**Band gaps computed for a set of crystals of space group Amm2**

The table lists the band gaps of 8 crystals of space group Amm2, calculated with SCAN in VASP. The crystal structures had been relaxed with PBE before these calculations. The mean atomic mass followed from the formula and was not part of the calculated results.

```
crystal	mean atomic mass (u)	band gap (eV)
MgCd2GeO4	48.22	0.51
Ga4Sb3As	89.89	0.00
Al4As3P	45.46	1.64
MnCu7Bi4	111.31	0.00
Au8SbAs3	160.19	0.00
MgCd2SnO4	53.98	1.05
ZrTaSi4	64.09	0.00
MgCd2PbO4	65.04	1.19
```

As a tendency, the band gap was smaller for crystals with a higher mean atomic mass. Against this tendency, the band gap of MgCd2PbO4 (1.19 eV) was larger than that of MgCd2GeO4 (0.51 eV), even though its mean atomic mass was higher (65.04 u against 48.22 u). Although ZrTaSi4 and MgCd2PbO4 were nearly matched in mean atomic mass (64.09 u against 65.04 u), the band gap came out at 0.00 eV for ZrTaSi4 and 1.19 eV for MgCd2PbO4.